### Calculated maximum shift of a host atom and density of states near the Fermi level for point defects in crystals that contain aluminium

I calculated the maximum shift of a host atom and density of states near the Fermi level of 14 point defects in crystals that contain aluminium with PBEsol in VASP 6.6.1, and the results are in the table below.

| crystal | crystal structure | defect | max. shift of a host atom (Å) | DOS within 0.4 eV of the Fermi level (states/eV per atom) |
|---|---|---|---|---|
| Ti3Al8Mo | Imm2 | C interstitial, cell of 25 atoms | 0.182 | 0.515 |
| LaAl3Pd2 | P6/mmm | Al vacancy, cell of 35 atoms | 0.047 | 0.510 |
| Zr2AlN | P6_3/mmc | N vacancy, cell of 31 atoms | 0.059 | 0.501 |
| BaAl9Fe2 | P6/mmm | O interstitial, cell of 25 atoms | 0.251 | 0.473 |
| TiAl2Mo3C2 | P3m1 | Al-on-Mo antisite (site 2 of 3), cell of 32 atoms | 0.055 | 0.471 |
| Be2AlGaIr4 | R-3m | Be vacancy, cell of 31 atoms | 0.050 | 0.454 |
| Ti2AlN | P6_3/mmc | Al-on-N antisite, cell of 32 atoms | 0.225 | 0.446 |
| LaAlGe | P-6m2 | Al vacancy, cell of 23 atoms | 0.118 | 0.413 |
| Al3NiPtIr | P4mm | Al vacancy (next to 6 Al, 4 Ir and 4 Ni), cell of 23 atoms | 0.103 | 0.385 |
| Al2RhRu | P4/mmm | Ru vacancy, cell of 31 atoms | 0.019 | 0.383 |
| Al6CuPt2 | P-3m1 | Al vacancy (next to 6 Al and 4 Pt), cell of 35 atoms | 0.049 | 0.356 |
| Al2Cu | CdI2 type | C interstitial, cell of 28 atoms | 0.109 | 0.287 |
| Al3Cu2Ir | Cmmm | Cu-on-Al antisite (8-fold site), cell of 24 atoms | 0.052 | 0.246 |
| AlBSbAs | Pmm2 | Sb-on-As antisite, cell of 32 atoms | 0.171 | 0.106 |

I don't see a clear connection between the maximum shift of a host atom and the density of states near the Fermi level in these results. Of all the crystals here, the C interstitial in Ti3Al8Mo has the highest density of states near the Fermi level (0.515 states/eV per atom), while the Sb-on-As antisite in AlBSbAs has the lowest (0.106 states/eV per atom). Taking the 3 crystals that contain copper on their own, their density of states near the Fermi level averages 0.296 states/eV per atom, against 0.423 states/eV per atom for the rest.